## Crystals that contain platinum: net spin moment per atom, density of states near the Fermi level, Fermi velocity and degree of spin polarisation near the Fermi level

Calculations with PBE in VASP gave the net spin moment per atom, density of states near the Fermi level, Fermi velocity and degree of spin polarisation near the Fermi level listed here for 12 crystals that contain platinum.

| crystal | structure | net moment per atom (μB) | DOS within 0.2 eV of the Fermi level (states/eV per atom) | mean Fermi velocity (×10⁵ m/s) | degree of spin polarisation (%) |
|---|---|---|---|---|---|
| CoCuPt | I4mm | 0.7 | 0.941 | 3.26 | 61.61 |
| FeNi2Pt | P-6m2 | 1.1 | 1.056 | 2.98 | 63.98 |
| CoNi2Pt | Pmmm | 0.9 | 1.264 | 2.52 | 69.14 |
| CoNi2Pt | P2/m | 0.9 | 1.364 | 2.51 | 72.45 |
| NiPt | C2/m | 0.5 | 1.484 | 2.59 | 59.91 |
| NiPdPt2 | Pmmm | 0.4 | 1.567 | 2.71 | 36.63 |
| CoNiPdPt | Pmmm | 0.9 | 1.429 | 2.70 | 70.60 |
| MnCoNiPt | P4mm | 1.3 | 1.459 | 1.94 | 3.55 |
| FePt3 | C2/m | 1.0 | 1.092 | 3.38 | 28.93 |
| MnCoPtRu | P4mm | 1.2 | 1.098 | 2.69 | 10.46 |
| FeCoPt | I4mm | 1.6 | 0.900 | 3.33 | 58.21 |
| AlCoAgPt | P4mm | 0.3 | 0.902 | 2.75 | 55.33 |

Across the table, the density of states near the Fermi level tends to be lower in crystals whose Fermi velocity is higher. Compare NiPdPt2 and CoNi2Pt (Pmmm): the Fermi velocity is 2.71 ×10⁵ m/s for NiPdPt2 and 2.52 ×10⁵ m/s for CoNi2Pt (Pmmm), while the density of states near the Fermi level is 1.567 states/eV per atom and 1.264 states/eV per atom. So the crystal with the higher Fermi velocity here has the higher density of states near the Fermi level. The density of states near the Fermi level is highest for NiPdPt2 (1.567 states/eV per atom) and lowest for FeCoPt (0.900 states/eV per atom). The Fermi velocity hardly differs between CoNiPdPt (2.70 ×10⁵ m/s) and AlCoAgPt (2.75 ×10⁵ m/s), while the density of states near the Fermi level does: 1.429 states/eV per atom against 0.902 states/eV per atom. The 7 crystals that contain nickel have a mean density of states near the Fermi level of 1.375 states/eV per atom, the others one of 0.987 states/eV per atom.